Below are 12 fluorine interstitials in crystals that contain oxygen with their defect formation energy and maximum shift of a host atom. The values come from calculations with PBE, run in VASP.

```
crystal     crystal structure                            defect  defect formation energy (eV)  max. shift of a host atom (Å)
GaInO3               P6_3/mmc  F interstitial, cell of 31 atoms                          0.70                           1.65
AlFeBi2O6                  R3  F interstitial, cell of 31 atoms                          0.23                           1.25
SiGeO4                 C222_1  F interstitial, cell of 25 atoms                          0.45                           0.74
LuScSi2O7                  C2  F interstitial, cell of 34 atoms                         -0.08                           0.62
Mg2TiGeO6                  R3  F interstitial, cell of 41 atoms                          1.60                           0.28
AlInO3                    R3c  F interstitial, cell of 41 atoms                          2.19                           0.27
AlCuO2               P6_3/mmc  F interstitial, cell of 33 atoms                         -0.92                           0.26
MgZn4CdO6                  Cm  F interstitial, cell of 25 atoms                         -0.16                           0.21
Li16Nb2N8O                R-3  F interstitial, cell of 28 atoms                         -2.19                           0.17
ZnO               zinc blende  F interstitial, cell of 33 atoms                          0.32                           0.15
CeO2                 fluorite  F interstitial, cell of 25 atoms                          0.14                           0.11
WO3                 ReO3 type  F interstitial, cell of 33 atoms                          1.10                           0.03
```

The defect formation energy varies without a clear pattern as the maximum shift of a host atom changes. The largest value of the maximum shift of a host atom is 1.65 Å, for the F interstitial in GaInO3. The smallest is 0.03 Å, for the F interstitial in WO3. Defect energies here are for neutral defects. Atoms come from or go to the pure elements.